**Minimum direct gap, ionisation energy and surface energy of films with (11-20) faces that contain oxygen from calculation**

This table holds calculated values, not measured ones: the minimum direct gap, ionisation energy and surface energy of 11 films with (11-20) faces that contain oxygen, obtained with PBEsol in SIESTA 5.4.2.

```
crystal           crystal structure   film  minimum direct gap (eV)  ionisation energy (eV)  surface energy (J/m²)
Li2NbBiO6(11-20)                R-3  7.8 Å                    0.952                    7.00                    1.1
YAlO3(11-20)                   P3m1  9.9 Å                    3.441                    5.84                    0.2
LaYO3(11-20)                   P3m1  7.6 Å                    3.637                    4.07                    1.3
AlAgO2(11-20)              P6_3/mmc  4.3 Å                    1.575                    5.41                    1.7
ScZnInO4(11-20)                 R3m  5.1 Å                    1.780                    5.29                    1.3
BaNiO3(11-20)                P6_3mc  8.4 Å                    0.553                    4.61                    1.1
RbBrO3(11-20)                   R3m  9.2 Å                    3.643                    6.65                    0.2
TaAgO3(11-20)                  R-3c  8.2 Å                    1.826                    5.86                    1.3
ZnGeO3(11-20)                   R-3  7.5 Å                    2.012                    7.22                    1.3
LiNbO3(11-20)                   R3c  5.1 Å                    3.493                    6.30                    1.1
InCuO2(11-20)                  P3m1  3.5 Å                    1.020                    4.99                    0.7
```

Of all the crystals here, RbBrO3(11-20) has the largest minimum direct gap (3.643 eV), while BaNiO3(11-20) has the smallest (0.553 eV). If I sort the crystals by ionisation energy, the minimum direct gaps show no clear pattern along the list.